**Crystals of space group P4/mmm: density of states near the Fermi level and Fermi velocity**

Calculations with rev-vdW-DF2 in CP2K provide the density of states near the Fermi level and Fermi velocity of 11 crystals of space group P4/mmm, which are given in the table below.

```
crystal	DOS within 0.2 eV of the Fermi level (states/eV per atom)	mean Fermi velocity (×10⁵ m/s)
Ag3Au	0.29	11.420
Hf2CN	0.22	9.129
HfTaSi2	0.51	5.093
PtWMo2	0.82	5.955
Cd2TeSe	0.34	4.545
Pt3Ir	1.66	3.252
HfTaGe2	0.51	5.050
ZrNbC2	0.32	6.606
ZrNbN2	0.45	8.094
CuW	0.80	4.886
SiH2Se	0.34	6.781
```

A tendency can be seen in the table: a higher Fermi velocity mostly comes with a lower density of states near the Fermi level. PtWMo2 and Cd2TeSe form an exception: with Fermi velocity values of 5.955 ×10⁵ m/s and 4.545 ×10⁵ m/s, the density of states near the Fermi level of PtWMo2 (0.82 states/eV per atom) is higher than that of Cd2TeSe (0.34 states/eV per atom). Likewise, ZrNbN2 has a higher Fermi velocity than ZrNbC2, 8.094 ×10⁵ m/s as opposed to 6.606 ×10⁵ m/s, but its density of states near the Fermi level of 0.45 states/eV per atom is higher than that of ZrNbC2, which is 0.32 states/eV per atom. Pt3Ir shows the highest density of states near the Fermi level in the table (1.66 states/eV per atom), while the lowest belongs to Hf2CN (0.22 states/eV per atom).